In what follows, 9 films that contain selenium are compared by their ionisation energy, mean nearest-neighbour distance, electron affinity and minimum direct gap, all calculated with r2SCAN in GPAW.

| crystal | crystal structure | film | ionisation energy (eV) | mean nearest-neighbour distance (Å) | electron affinity (eV) | minimum direct gap (eV) |
|---|---|---|---|---|---|---|
| ZnSe(10-10) | wurtzite | 7.0 Å | 5.931 | 2.370 | 3.54 | 2.390 |
| CuGeAsSe(11-20) | R3m | 7.9 Å | 5.165 | 2.374 | 4.77 | 0.622 |
| Cd2SeS(100) | Pmn2_1 | 6.3 Å | 5.980 | 2.518 | 3.98 | 1.998 |
| Cd3Se2S(100) | I-4m2 | 8.6 Å | 6.025 | 2.550 | 4.21 | 1.817 |
| GeSnSe2(110) | Cmc2_1 | 8.3 Å | 4.785 | 2.603 | 3.84 | 1.016 |
| SnSe(001) | rock salt | 15.0 Å | 3.997 | 2.843 | 3.78 | 0.242 |
| SnPb2Te2Se(11-20) | P-3m1 | 8.9 Å | 4.659 | 2.912 | 3.72 | 1.066 |
| CaSe(001) | rock salt | 5.9 Å | 5.130 | 2.921 | 2.18 | 2.950 |
| BaSe(001) | rock salt | 16.7 Å | 4.421 | 3.288 | 2.15 | 2.272 |

Crystals with a larger mean nearest-neighbour distance mostly have a lower ionisation energy. Against this tendency, Cd3Se2S(100) has a larger mean nearest-neighbour distance than ZnSe(10-10) (2.550 Å against 2.370 Å) but a higher ionisation energy (6.025 eV against 5.931 eV). Across the table, the ionisation energy is highest for Cd3Se2S(100) (6.025 eV) and lowest for SnSe(001) (3.997 eV). Among the 3 crystals that contain tin, the mean ionisation energy is 4.480 eV, compared with 5.442 eV for the remaining ones.